### Table of maximum atomic spin moment, mean nearest-neighbour distance, density and degree of spin polarisation near the Fermi level, crystals of space group P4/mmm

Calculated values of maximum atomic spin moment, mean nearest-neighbour distance, density and degree of spin polarisation near the Fermi level for 11 crystals of space group P4/mmm follow. Method: PBE. Program: GPAW. Calculated volumes at PBE are usually a little above measured ones, so densities come out a little low.

```
crystal    max. spin moment of an atom (μB)  mean nearest-neighbour distance (Å)  density (g/cm³)  degree of spin polarisation (%)
CoPt                                  1.922                               2.6669            15.58                             64.4
GaFe6Pt                               2.561                               2.5848             9.87                             42.4
CoRu                                  0.628                               2.5794            10.89                              6.8
AgPtRu4                               0.653                               2.5562            10.65                             10.0
Mn5Co3Pt2                             3.633                               2.5462            10.77                             60.2
CoNiRu2                               1.605                               2.5326            10.60                             32.1
Fe2NiCu                               2.642                               2.5230             8.28                             52.4
AlCo2Ir                               1.098                               2.5071            11.37                              4.2
LaFeSO2                               2.779                               2.2238             5.93                             58.2
KLaRu2O6                              0.326                               2.1147             6.40                             11.8
FeNiO2                                3.688                               2.1057             6.21                             93.8
```

- Where the degree of spin polarisation near the Fermi level is higher, the maximum atomic spin moment is usually larger too.
- KLaRu2O6 has a higher degree of spin polarisation near the Fermi level than AlCo2Ir (11.8 % against 4.2 %). Its maximum atomic spin moment is nevertheless smaller: 0.326 μB against 1.098 μB.
- Averaged over the 4 crystals that contain ruthenium, the degree of spin polarisation near the Fermi level is 15.2 %. Averaged over the others, it is 53.7 %.
- Range of the degree of spin polarisation near the Fermi level: from 4.2 % for AlCo2Ir to 93.8 % for FeNiO2.